Table of c-axis product of resistivity and mean free path and formation energy for crystals of space group P3m1 that contain silver

The table lists c-axis product of resistivity and mean free path and formation energy for 11 crystals of space group P3m1 that contain silver. All values were calculated with PBEsol in VASP 6.6.1.

```
crystal,c-axis product of resistivity and mean free path (×10⁻¹⁶ Ω m²),formation energy (eV/atom)
CuAgRu,10.4,0.34
In2Cu3Ag,9.3,0.19
CuAgRhIr,10.4,0.15
CuAgPdSb,12.0,0.10
Ag2AuSn,11.8,0.06
Ga2Cu3Ag,9.7,0.02
InCuAgPd,12.0,0.00
AgAu,11.7,-0.03
CuAgPt,12.6,-0.04
Cu3AgPt2,13.6,-0.06
InAgAuSn,14.3,-0.14
```

Of these crystals, CuAgRu has the highest formation energy, at 0.34 eV/atom. InAgAuSn has the lowest formation energy, at -0.14 eV/atom. In general, the larger the c-axis product of resistivity and mean free path, the lower the formation energy. One exception is CuAgPdSb against AgAu. CuAgPdSb has the larger c-axis product of resistivity and mean free path (12.0 ×10⁻¹⁶ Ω m² against 11.7 ×10⁻¹⁶ Ω m²), but its formation energy is higher: 0.10 eV/atom against -0.03 eV/atom. The table can be split by whether the crystals contain gold. The 3 that do have a mean formation energy of -0.04 eV/atom. The others have a mean of 0.09 eV/atom.